Crystals of space group I4/mmm: Fermi velocity and density of states near the Fermi level

For 8 crystals of space group I4/mmm, I computed the Fermi velocity and density of states near the Fermi level with FLEUR at the PBEsol level, and the results are collected in the following table. The structures used here had previously been relaxed with r2SCAN. The mean atomic mass in the table is not a result of the calculations but follows from the chemical formula.

| crystal | mean Fermi velocity (×10⁵ m/s) | DOS within 0.2 eV of the Fermi level (states/eV per atom) | mean atomic mass (u) |
|---|---|---|---|
| Zr3In | 3.071 | 0.9 | 97 |
| RuMo2 | 4.025 | 1.3 | 98 |
| Zr3Ag | 2.821 | 1.2 | 95 |
| AlCuPd2 | 9.793 | 0.2 | 76 |
| Pt2Si | 10.422 | 0.3 | 139 |
| AlCuPt2 | 9.500 | 0.2 | 120 |
| PdPt3 | 3.185 | 1.9 | 173 |
| ScCu3 | 5.001 | 0.5 | 59 |

The Fermi velocity is highest for Pt2Si and lowest for Zr3Ag, with values of 10.422 ×10⁵ m/s and 2.821 ×10⁵ m/s. A higher Fermi velocity usually goes with a lower density of states near the Fermi level in this table. Compared with Zr3In, RuMo2 has a higher Fermi velocity, 4.025 ×10⁵ m/s against 3.071 ×10⁵ m/s. Its density of states near the Fermi level, however, is higher: 1.3 states/eV per atom for RuMo2 and 0.9 states/eV per atom for Zr3In. PdPt3 and Zr3Ag also depart from the tendency. Although the Fermi velocity of PdPt3 is higher, at 3.185 ×10⁵ m/s compared with 2.821 ×10⁵ m/s for Zr3Ag, its density of states near the Fermi level (1.9 states/eV per atom) is higher than that of Zr3Ag (1.2 states/eV per atom). Of the crystals in the table, 3 contain copper. Their mean Fermi velocity is 8.098 ×10⁵ m/s, compared with 4.705 ×10⁵ m/s for the remaining ones.